Density of states near the Fermi level and work function of films with (010) faces

Below are the density of states near the Fermi level and work function for 7 films with (010) faces, calculated with r2SCAN as implemented in VASP. The crystal structures were relaxed beforehand with PBEsol.

| crystal | crystal structure | film | DOS within 0.2 eV of the Fermi level (states/eV per atom) | work function (eV) |
|---|---|---|---|---|
| TiTaSi2(010) | P-6m2 | 5.8 Å | 0.7 | 3.4 |
| TiSi(010) | Cmmm | 10.3 Å | 0.6 | 3.7 |
| CoNiSiGe(010) | Pmn2_1 | 15.8 Å | 0.6 | 4.8 |
| ZrRuP(010) | Pnma | 5.8 Å | 0.6 | 4.0 |
| RuGeO4(010) | Cmmm | 9.5 Å | 0.5 | 6.4 |
| IrWO4(010) | Cmmm | 10.0 Å | 0.3 | 4.6 |
| PdPtSi(010) | C2/m | 5.9 Å | 0.3 | 4.9 |

- Of all the entries, RuGeO4(010) shows the largest work function (6.4 eV) and TiTaSi2(010) the smallest (3.4 eV).
- The work function and the density of states near the Fermi level broadly run against each other here: where the first is larger, the second is usually lower.
- The trend breaks for RuGeO4(010) relative to IrWO4(010), where a larger work function (6.4 eV rather than 4.6 eV) comes with a density of states near the Fermi level that is higher, namely 0.5 states/eV per atom rather than 0.3 states/eV per atom.